Here we look at 9 crystals of space group Pm that contain phosphorus. For each of them the table gives the band gap and effective hole mass, calculated with r2SCAN in the unnamed code.

```json
[
  {"crystal": "Ga4In4As7P", "band gap (eV)": 0.4, "hole mass (mₑ)": 0.08},
  {"crystal": "TaNbP2O10", "band gap (eV)": 2.4, "hole mass (mₑ)": 2.60},
  {"crystal": "AlGaInBP4", "band gap (eV)": 0.9, "hole mass (mₑ)": 0.27},
  {"crystal": "Ga4In4AsP7", "band gap (eV)": 1.3, "hole mass (mₑ)": 0.19},
  {"crystal": "Al3GaSb3P", "band gap (eV)": 0.8, "hole mass (mₑ)": 0.23},
  {"crystal": "Al3GaSb2AsP", "band gap (eV)": 1.1, "hole mass (mₑ)": 0.26},
  {"crystal": "Al3GaSbAs2P", "band gap (eV)": 0.9, "hole mass (mₑ)": 0.29},
  {"crystal": "Al4As3P", "band gap (eV)": 2.0, "hole mass (mₑ)": 0.35},
  {"crystal": "Ta2NbPO10", "band gap (eV)": 2.1, "hole mass (mₑ)": 1.85}
]
```

The effective hole mass ranges from 0.08 mₑ for Ga4In4As7P to 2.60 mₑ for TaNbP2O10. Crystals with a larger effective hole mass tend to have a larger band gap as well.

An exception is AlGaInBP4. Its effective hole mass (0.27 mₑ) is larger than that of Ga4In4AsP7 (0.19 mₑ), while its band gap (0.9 eV) is smaller than that of Ga4In4AsP7 (1.3 eV). If we take the 6 crystals that contain gallium, their mean effective hole mass is 0.22 mₑ. For the remaining crystals it is 1.60 mₑ.